Here are 6 crystals of space group I4mm. The columns show formation energy, mean nearest-neighbour distance and density. These are calculated values. The method is PBE+D3(BJ), and the program is VASP 6.6.1.

```
crystal    formation energy (eV/atom)  mean nearest-neighbour distance (Å)  density (g/cm³)
Ca3BiAsO7                     -1.9675                                 2.09            4.922
LaY3I4O4                      -2.9649                                 2.62            5.652
InCuSn                         0.0932                                 2.84            8.073
InAgSn                         0.0090                                 3.02            8.378
ZnPtSb3                        0.0176                                 2.81            9.753
InAuSn                        -0.0853                                 2.99           10.584
```

InAgSn has the largest mean nearest-neighbour distance in the table, at 3.02 Å. Ca3BiAsO7 has the smallest, at 2.09 Å. The density and the mean nearest-neighbour distance tend to rise together. A higher density usually comes with a larger mean nearest-neighbour distance. Some crystals may not follow. Not every pair fits. ZnPtSb3 has the higher density, 9.753 g/cm³ compared with 8.073 g/cm³ for InCuSn. Its mean nearest-neighbour distance, 2.81 Å, is smaller than the 2.84 Å of InCuSn. One element moves down its group in InCuSn 2.84 Å, InAgSn 3.02 Å, InAuSn 2.99 Å. The mean nearest-neighbour distance rises at some steps and falls at others.